# Calculated mean nearest-neighbour distance and density of states near the Fermi level of crystals of three elements

I calculated the mean nearest-neighbour distance and density of states near the Fermi level of 9 crystals of three elements with PBE in GPAW and list the results in the table below.

| crystal | structure | mean nearest-neighbour distance (Å) | DOS within 0.2 eV of the Fermi level (states/eV per atom) |
|---|---|---|---|
| Au4Si3Ge3 | P-6m2 | 2.6437 | 0.43 |
| GaIr2Sb | P-6m2 | 2.6311 | 0.40 |
| LaCrGe3 | P6_3/mmc | 2.6326 | 0.38 |
| LiZn2Ir | Heusler | 2.6151 | 0.29 |
| TaAsTe4 | Cmmm | 2.7894 | 0.40 |
| TaCoRu2 | P4/mmm | 2.7002 | 1.15 |
| Ta2Co3Ru3 | Pmmm | 2.6420 | 1.09 |
| TaNiSi2 | Pmn2_1 | 2.4375 | 0.54 |
| Ta2CrN3 | Immm | 2.1281 | 0.54 |

The mean nearest-neighbour distance does not follow the density of states near the Fermi level in any clear way here.